For 13 crystals of space group R3m, mean nearest-neighbour distance, band gap and density were calculated with PBEsol using ABINIT 10.8.3 and are tabulated below. The mean atomic mass requires no calculation, only the formula.

```
crystal     mean nearest-neighbour distance (Å)  mean atomic mass (u)  band gap (eV)  density (g/cm³)
Si7C                                      2.178                 26.08            0.0            2.474
Zn2SeS                                    2.348                 60.45            1.4            4.838
Zr2Si3GeN8                                1.916                 32.24            1.2            5.160
BSbAsP                                    2.135                 59.62            0.0            5.474
MgCdSe2                                   2.589                 73.66            1.2            4.502
Ga2O3                                     1.944                 37.49            2.0            6.074
Al3BAs4                                   2.309                 48.93            0.4            3.954
LiGaO2                                    1.835                 27.17            0.9            4.173
AlBSb2                                    2.381                 70.33            0.0            5.005
Al2CS                                     2.036                 24.51            0.7            2.647
RbLiBrF                                   2.628                 47.83            4.1            3.610
ZnCdTe2                                   2.679                108.25            0.7            5.789
LiAgCl2                                   2.399                 46.43            2.2            3.386
```

Where the mean atomic mass is higher, the mean nearest-neighbour distance is mostly larger as well. Compared with RbLiBrF, Zn2SeS has the higher mean atomic mass (60.45 u against 47.83 u), yet its mean nearest-neighbour distance of 2.348 Å is smaller than the 2.628 Å of RbLiBrF.